Table of surface energy, maximum atomic spin moment and density of states near the Fermi level for films with (001) faces

This page collects calculated surface energy, maximum atomic spin moment and density of states near the Fermi level for 7 films with (001) faces. The calculations used PBE in FLEUR.

```
crystal	crystal structure	film	surface energy (J/m²)	max. spin moment of an atom (μB)	DOS within 0.2 eV of the Fermi level (states/eV per atom)
Ni(001)	fcc	5.3 Å	2.247	0.8	1.7
Ni3Pd2(001)	C2/m	10.9 Å	1.814	0.9	1.6
Co(001)	fcc	5.3 Å	2.566	1.9	1.5
MnFe2(001)	Fmmm	12.1 Å	2.556	2.3	1.2
Fe(001)	bcc	18.5 Å	2.580	2.9	1.1
Mn2As(001)	P4/nmm	12.6 Å	1.180	3.3	1.0
Fe2Ni(001)	I4/mmm	5.6 Å	2.518	2.8	1.0
```

Of all entries, Mn2As(001) has the largest maximum atomic spin moment, 3.3 μB. Ni(001) has the smallest one, 0.8 μB. Crystals with a higher density of states near the Fermi level mostly have a smaller maximum atomic spin moment.

Fe(001) breaks the pattern when set beside Fe2Ni(001). Its density of states near the Fermi level is higher (1.1 states/eV per atom against 1.0 states/eV per atom). Its maximum atomic spin moment, however, is larger (2.9 μB against 2.8 μB). The 3 crystals that contain nickel have a mean maximum atomic spin moment of 1.5 μB. The others average 2.6 μB.